Here we collect 7 single layers that contain sulfur and list their net spin moment per atom and band gap. All values were calculated with r2SCAN, using GPAW.

| crystal | net moment per atom (μB) | band gap (eV) |
|---|---|---|
| Mn2AsPS6 | 0.800 | 0.19 |
| HfVSe2S2 | 0.180 | 0.00 |
| HfVTe2S2 | 0.213 | 0.00 |
| VS2 | 0.332 | 0.49 |
| CrPS4 | 0.500 | 1.43 |
| HfVTeSeS2 | 0.196 | 0.00 |
| Cr2AsPS8 | 0.500 | 0.85 |

The largest net spin moment per atom in the table belongs to Mn2AsPS6, at 0.800 μB, and the smallest to HfVSe2S2, at 0.180 μB. On the whole, net spin moment per atom and band gap move in the same direction here. Crystals with a larger net spin moment per atom mostly show a larger band gap.

The tendency does not hold everywhere. Take Mn2AsPS6 and CrPS4: Mn2AsPS6 has the larger net spin moment per atom, 0.800 μB against 0.500 μB, but its band gap of 0.19 eV is smaller than the 1.43 eV of CrPS4. The 4 crystals that contain vanadium have a mean net spin moment per atom of 0.230 μB. For the others the mean is 0.600 μB.